I ran r2SCAN calculations in VASP on 18 films with (010) faces to get their mean nearest-neighbour distance, electron affinity and surface energy. The table gives the results.

```
crystal          crystal structure    film  mean nearest-neighbour distance (Å)  electron affinity (eV)  surface energy (J/m²)
CaCl2(010)                    Pnnm  19.2 Å                               2.7195                     2.3                   0.32
ZrHfSe4(010)                P2_1/m   5.9 Å                               2.5942                     4.4                   0.93
CuAgS(010)                    Pnma   7.9 Å                               2.2679                     3.8                   0.31
Ga2InAs3(010)               Cmc2_1  10.6 Å                               2.4552                     3.9                   0.57
OsP2(010)                     Pnnm  14.7 Å                               2.2558                     4.8                   2.00
Pb4Te2SeS(010)                C2/m   6.6 Å                               2.9119                     4.3                   0.52
V2CdO6(010)                   C2/m   7.2 Å                               1.7445                     4.7                   0.61
Cd5Se2S3(010)                   Cm   4.2 Å                               2.4921                     3.7                   0.35
Sn2Pb3S5(010)                 C2/m  11.7 Å                               2.6266                     3.0                   0.07
Cu2GeS3(010)                    Cc  11.2 Å                               2.2283                     4.4                   0.48
InI(010)                      Cmcm   6.2 Å                               3.1913                     2.5                   0.10
CsBaI3(010)                   Pnma   7.9 Å                               3.4646                     1.7                   0.23
Al2GaSb2As(010)               Imm2   6.4 Å                               2.5443                     4.8                   0.73
ZnHg2Te3(010)                 Imm2   6.9 Å                               2.7027                     3.9                   0.18
Mg5ZnO6(010)                  Cmmm  19.0 Å                               2.0929                     1.4                   1.08
ZrHfO4(010)                     Pc  15.7 Å                               2.0203                     3.3                   1.53
RuAs4(010)                  P2_1/c  10.2 Å                               2.4225                     4.7                   1.29
LiBO2(010)                  P2_1/c   4.4 Å                               1.3987                     1.7                   1.09
```

CsBaI3(010) has the largest mean nearest-neighbour distance in the table, 3.4646 Å, and LiBO2(010) the smallest, 1.3987 Å. As a rule, a larger mean nearest-neighbour distance goes with a lower surface energy in this table. Compare ZrHfSe4(010) with CuAgS(010): the first has the larger mean nearest-neighbour distance (2.5942 Å against 2.2679 Å) and still the higher surface energy (0.93 J/m² against 0.31 J/m²). I note that OsP2(010) and Cu2GeS3(010) share nearly the same mean nearest-neighbour distance (2.2558 Å, 2.2283 Å) but differ clearly in surface energy (2.00 J/m², 0.48 J/m²).